For 9 zirconium-doped crystals I calculated the substitution energy and maximum atomic spin moment with PBEsol, using the unnamed code, and collected the results below.

| crystal | crystal structure | defect | substitution energy (eV) | max. spin moment of an atom (μB) |
|---|---|---|---|---|
| La2TiBiO6 | R3 | Zr-doped, cell of 40 atoms | −0.798 | 0.107 |
| Ba2LaTaO6 | R-3 | Zr-doped, cell of 40 atoms | 1.596 | 0.130 |
| BiVO4 | I4_1/a | Zr-doped, cell of 24 atoms | −0.484 | 0.300 |
| LaAlO3 | R-3c | Zr-doped, cell of 40 atoms | 3.291 | 0.329 |
| Ba3V2O8 | R-3m | Zr-doped, cell of 26 atoms | 2.112 | 0.362 |
| TaNb2Co3 | P4/mmm | Zr-doped, cell of 24 atoms | −0.409 | 1.373 |
| HfFe2 | cubic Laves | Zr-doped, cell of 24 atoms | 0.154 | 1.755 |
| ThCr2Si2 | I4/mmm | Zr-doped, cell of 25 atoms | 0.437 | 1.903 |
| GdO | zinc blende | Zr-doped, cell of 32 atoms | 0.723 | 6.821 |

There is no clear trend linking substitution energy to maximum atomic spin moment among these crystals. Zr-doped LaAlO3 has the highest substitution energy in the table at 3.291 eV, and Zr-doped La2TiBiO6 the lowest at −0.798 eV.

For the defect energies, atoms are exchanged with the pure elements, and the defects carry no charge.